The following table gives distance to the site's neighbours and change in volume per atom for 9 point defects in crystals that contain nitrogen. The values were obtained from SevenNet-0+D3(BJ) calculations performed with SevenNet.

```json
[
  {"crystal": "Sc4AlN5", "crystal structure": "R-3m", "defect": "Si-doped, cell of 40 atoms", "mean distance to neighbours (Å)": 2.4332, "change in volume (%)": 3.765},
  {"crystal": "AlGaIn2N4", "crystal structure": "I-4", "defect": "Hg-doped, cell of 32 atoms", "mean distance to neighbours (Å)": 2.2301, "change in volume (%)": 2.975},
  {"crystal": "InN", "crystal structure": "wurtzite", "defect": "25% Eu", "mean distance to neighbours (Å)": 2.2813, "change in volume (%)": 5.964},
  {"crystal": "GaAlN2", "crystal structure": "P3m1", "defect": "O-doped, cell of 36 atoms", "mean distance to neighbours (Å)": 2.0109, "change in volume (%)": 0.961},
  {"crystal": "Sn3N4", "crystal structure": "P31c", "defect": "Ge-doped, cell of 28 atoms", "mean distance to neighbours (Å)": 1.8745, "change in volume (%)": -2.339},
  {"crystal": "Mg2SiGeN4", "crystal structure": "Pc", "defect": "Ga-doped, cell of 32 atoms", "mean distance to neighbours (Å)": 1.9352, "change in volume (%)": 2.089},
  {"crystal": "GaAl3N4", "crystal structure": "Pm", "defect": "O-doped, cell of 32 atoms", "mean distance to neighbours (Å)": 1.9914, "change in volume (%)": 0.944},
  {"crystal": "YSc5In2N8", "crystal structure": "R3m", "defect": "C-doped, cell of 48 atoms", "mean distance to neighbours (Å)": 2.2782, "change in volume (%)": 0.653},
  {"crystal": "Ga3InN4", "crystal structure": "P6_3mc", "defect": "Al-doped, cell of 32 atoms", "mean distance to neighbours (Å)": 1.9107, "change in volume (%)": -0.596}
]
```

In general, the change in volume per atom is larger where the distance to the site's neighbours is larger, although the trend is not strict. The tendency does not hold for C-doped YSc5In2N8 and Ga-doped Mg2SiGeN4. Although C-doped YSc5In2N8 has a larger distance to the site's neighbours (2.2782 Å, against 1.9352 Å for Ga-doped Mg2SiGeN4), its change in volume per atom of 0.653 % is smaller than the 2.089 % of Ga-doped Mg2SiGeN4. In terms of distance to the site's neighbours, Si-doped Sc4AlN5 (2.4332 Å) and Ge-doped Sn3N4 (1.8745 Å) mark the two ends of the range. With distance to the site's neighbours values of 2.2813 Å and 2.2782 Å, InN with 25% Eu and C-doped YSc5In2N8 are close in this respect. Their change in volume per atom, however, is 5.964 % and 0.653 % respectively.